## Computed values for crystals of three elements: effective electron mass and minimum direct gap

The following table gives calculated values for 6 crystals of three elements: the effective electron mass and minimum direct gap, obtained with PBEsol+D3(BJ) in VASP. All crystal structures had first been relaxed with r2SCAN+D3(BJ), and the calculations start from these. The mean atomic mass is simply worked out from the formula, not obtained from the calculations.

\begin{tabular}{lrrrr}
\hline
crystal & structure & electron mass (mₑ) & minimum direct gap (eV) & mean atomic mass (u) \\
\hline
H16C11O2 & P-1 & 1.05 & 2.755 & 6 \\
H16C11S2 & P-1 & 2.67 & 1.712 & 7 \\
Te2H16C11 & P-1 & 2.36 & 0.671 & 14 \\
Ge2CO2 & I-4m2 & 0.28 & 1.463 & 38 \\
Al3Ga5Se8 & P3m1 & 0.52 & 1.194 & 66 \\
GaInSe2 & P3m1 & 0.09 & 0.430 & 86 \\
\hline
\end{tabular}

No crystal in the table has a minimum direct gap above that of H16C11O2, which is 2.755 eV, and none has one below that of GaInSe2, which is 0.430 eV. There is a general trend in the table. When the minimum direct gap is larger, the mean atomic mass is in most cases lower. An exception can be seen in Ge2CO2 and Te2H16C11. With a minimum direct gap of 1.463 eV against 0.671 eV, Ge2CO2 has the larger minimum direct gap, and still its mean atomic mass is higher: 38 u against 14 u for Te2H16C11. Among the crystals, 3 contain hydrogen. Their mean minimum direct gap is 1.713 eV, while the other crystals have a mean of 1.029 eV.